### Table of minimum direct gaps for crystals of space group Cmc2_1

Using GPAW 26.7.0 and r2SCAN, we obtained the minimum direct gaps of 12 crystals of space group Cmc2_1, listed in the table that follows. Structural relaxation was carried out separately, with PBEsol, ahead of these calculations. The mean atomic mass is not produced by the calculations but is fixed by the formula.

```
crystal     mean atomic mass (u)  minimum direct gap (eV)
Ba2InSbTe5                127.69                    1.167
Ba2InSbSe5                100.68                    1.605
Na2Se3                     56.58                    0.876
Li2PbO3                    44.85                    1.546
Ti2SeN2                    40.54                    1.185
Ge2N2O                     37.85                    3.504
Li2SnO3                    30.10                    2.675
Ti2N2O                     27.95                    2.537
Na2GeO3                    27.77                    3.990
Li2GeO3                    22.42                    4.484
Si2N2O                     20.04                    5.606
Li2SiO3                    14.99                    6.341
```

Crystals with a higher mean atomic mass mostly show a smaller minimum direct gap, although not every pair need follow this. Ba2InSbSe5 and Ti2SeN2 run against this pattern. Ba2InSbSe5 has the higher mean atomic mass (100.68 u vs. 40.54 u), and still its minimum direct gap, 1.605 eV, is larger than the 1.185 eV found for Ti2SeN2.